I calculated formation energy and minimum direct gap for 11 crystals that contain fluorine with LDA, using Quantum ESPRESSO 7.5. The results are collected in the table below. The mean atomic mass is given by the formula and was not part of the calculations.

| crystal | structure | mean atomic mass (u) | formation energy (eV/atom) | minimum direct gap (eV) |
|---|---|---|---|---|
| Cd2HgF6 | Immm | 59.93 | -2.0781 | 1.74 |
| NaBiF4 | R-3m | 51.33 | -2.7222 | 4.47 |
| BaLiTeF | P4/nmm | 72.72 | -2.4380 | 2.48 |
| BaAuTeF | P4/nmm | 120.22 | -1.9543 | 0.57 |
| LiAgF2 | I4_1/amd | 38.20 | -1.9587 | 1.52 |
| CaMgF4 | P4/mmm | 23.40 | -3.8958 | 6.42 |
| K2WSnF12 | Cmmm | 38.05 | -2.9103 | 2.26 |
| K2HfWF12 | Cmmm | 41.78 | -3.3435 | 2.35 |
| Cs2NaScF6 | Fm-3m | 44.78 | -3.5460 | 7.11 |
| K2WPbF12 | Cmmm | 43.58 | -2.7125 | 2.38 |
| K2WGeF12 | Cmmm | 35.17 | -2.9257 | 1.89 |

The largest minimum direct gap in the table belongs to Cs2NaScF6 (7.11 eV), the smallest to BaAuTeF (0.57 eV). Sorting by minimum direct gap shows a tendency: the crystals with a larger minimum direct gap mostly have a lower formation energy. An exception is BaLiTeF: its minimum direct gap (2.48 eV) is larger than that of K2WGeF12 (1.89 eV), yet its formation energy (-2.4380 eV/atom) is higher than that of K2WGeF12 (-2.9257 eV/atom).